# Films that contain germanium: mean nearest-neighbour distance and density of states near the Fermi level

For 13 films that contain germanium, the following table gives the mean nearest-neighbour distance and density of states near the Fermi level as calculated with PBEsol in the unnamed plane-wave code.

```
crystal	crystal structure	film	mean nearest-neighbour distance (Å)	DOS within 0.2 eV of the Fermi level (states/eV per atom)
Th3Ge2(101)	P4/mbm	5.5 Å	2.847	1.3
WGe2(100)	I4/mmm	11.6 Å	2.640	0.5
ZrPtGe2(010)	–	7 Å, Zr at the surface	2.613	0.8
Ge3Pb(11-20)	P3m1	10.5 Å	2.574	0.3
MnPdGe(10-10)	P-62m	4.1 Å	2.542	0.6
CaNiGe(100)	P4/nmm	12.4 Å	2.517	0.7
Pd2SiGe(010)	Pmc2_1	6.2 Å	2.430	0.5
NiPtGe2(010)	P2_1/c	8.9 Å	2.395	0.4
FeGe(001)	P2_13	9.2 Å	2.357	1.0
NiPtSiGe(100)	Pmn2_1	5.3 Å	2.322	0.4
V2CoRhGe2(100)	Pmn2_1	7.4 Å	2.320	1.0
Co4SiGe3(010)	Cm	3.6 Å	2.258	0.9
CoNiSiGe(010)	P2_1/m	6.5 Å	2.237	0.7
```

Th3Ge2(101) has the largest mean nearest-neighbour distance in the table, 2.847 Å, and CoNiSiGe(010) has the smallest, 2.237 Å. Across the table, the mean nearest-neighbour distance gives no clear indication of the density of states near the Fermi level. A close match in mean nearest-neighbour distance, 2.322 Å for NiPtSiGe(100) and 2.320 Å for V2CoRhGe2(100), comes here with a clear gap in density of states near the Fermi level, 0.4 states/eV per atom against 1.0 states/eV per atom.